# Calculated density of states near the Fermi level and Fermi velocity of crystals that contain lithium

The values in the table are not measured but calculated: density of states near the Fermi level and Fermi velocity for 7 crystals that contain lithium, obtained with LAK in VASP. A relaxation with r2SCAN preceded these calculations and provided the crystal structures. The mean atomic mass is not a result of the calculations. It follows directly from the chemical formula.

```
crystal  structure  DOS within 0.2 eV of the Fermi level (states/eV per atom)  mean atomic mass (u)  mean Fermi velocity (×10⁵ m/s)
Li2InCd      F-43m                                                       0.24                    60                           11.71
LiMoO2        R-3m                                                       0.25                    34                            6.73
Li2InCu      F-43m                                                       0.30                    48                           10.70
Li2InAg      F-43m                                                       0.30                    59                           11.09
LiTiO2         R3m                                                       0.40                    22                            3.81
LiMoN2        R-3m                                                       0.50                    33                            3.78
LiMoSe2       R-3m                                                       0.75                    65                            3.18
```

On the whole, the Fermi velocity decreases as the density of states near the Fermi level increases. Not every pair follows this. Although Li2InAg has a higher density of states near the Fermi level than LiMoO2 (0.30 states/eV per atom against 0.25 states/eV per atom), its Fermi velocity is higher (11.09 ×10⁵ m/s against 6.73 ×10⁵ m/s). Averaged over the 3 crystals that contain indium, the Fermi velocity is 11.17 ×10⁵ m/s, against 4.38 ×10⁵ m/s for the remaining crystals. In this set, no crystal has a Fermi velocity above that of Li2InCd (11.71 ×10⁵ m/s), and none has one below that of LiMoSe2 (3.18 ×10⁵ m/s).